### Calculated density, formation energy and mean nearest-neighbour distance of crystals that contain vanadium

Below are 12 crystals that contain vanadium. Their density, formation energy and mean nearest-neighbour distance were calculated with PBEsol. The program was Quantum ESPRESSO. Note the difference between the columns. The mean atomic mass follows from the formula, not from the calculations.

| crystal | structure | density (g/cm³) | formation energy (eV/atom) | mean atomic mass (u) | mean nearest-neighbour distance (Å) |
|---|---|---|---|---|---|
| Sr3VPO8 | R3m | 4.562 | -2.97 | 36.37 | 1.8201 |
| Ti2TaVO8 | Cmm2 | 5.983 | -2.91 | 37.97 | 1.9496 |
| NbV3O8 | Pmmm | 5.055 | -2.49 | 31.14 | 1.9344 |
| V2MnCoO7 | C2 | 4.226 | -1.93 | 29.80 | 1.7746 |
| Nb5VN6 | P-6 | 7.639 | -1.31 | 49.96 | 2.0603 |
| NbV2N3 | P-62m | 6.641 | -1.25 | 39.47 | 1.9502 |
| Ti3VAl2N2 | P3m1 | 4.600 | -1.21 | 34.57 | 2.2180 |
| TaVS5 | Pm | 4.661 | -0.57 | 56.03 | 2.2815 |
| ZrTi2VSi2Ge2 | Pmmm | 5.983 | -0.48 | 54.92 | 2.5779 |
| Ti2TaVSi4 | Pmmm | 6.489 | -0.47 | 55.00 | 2.5360 |
| TaVSi2 | Immm | 8.519 | -0.32 | 72.02 | 2.5035 |
| VNi2Sn | Heusler | 8.997 | -0.14 | 71.76 | 2.5816 |

As a rule, a higher formation energy goes with a larger mean nearest-neighbour distance in this table. The tendency does not hold for V2MnCoO7 and Ti2TaVO8. The formation energy of V2MnCoO7 is -1.93 eV/atom, that of Ti2TaVO8 is -2.91 eV/atom. The mean nearest-neighbour distance of V2MnCoO7 is 1.7746 Å, that of Ti2TaVO8 is 1.9496 Å, so it is smaller for V2MnCoO7. The highest formation energy in the table belongs to VNi2Sn, at -0.14 eV/atom. The lowest belongs to Sr3VPO8, at -2.97 eV/atom. These calculations do not settle whether each crystal can be made. Several may exist only on paper.